The table below summarises the formation energy and volume per atom of 8 crystals of space group I4/mcm. All values were obtained from PET-MAD-S 1.6 calculations performed in UPET.

\begin{tabular}{lrr}
\hline
crystal & formation energy (eV/atom) & volume per atom (Å³) \\
\hline
GaAgTe2 & -0.1464 & 26.514 \\
Th2Zn & -0.2468 & 26.697 \\
Zr2Ir & -0.7309 & 20.341 \\
KHBr2 & -1.2365 & 27.706 \\
KHCl2 & -1.4336 & 23.464 \\
AlTlCl4 & -1.5114 & 25.895 \\
KHF2 & -2.4431 & 13.270 \\
AlTlF4 & -3.2791 & 13.685 \\
\hline
\end{tabular}

In broad terms, the volume per atom tends to be larger where the formation energy is higher. GaAgTe2 and KHBr2 run counter to this tendency. The formation energy of GaAgTe2 (−0.1464 eV/atom) exceeds that of KHBr2 (−1.2365 eV/atom), whereas the volume per atom of GaAgTe2 (26.514 Å³) is smaller than that of KHBr2 (27.706 Å³). Across the table, the formation energy spans from −3.2791 eV/atom in AlTlF4 up to −0.1464 eV/atom in GaAgTe2.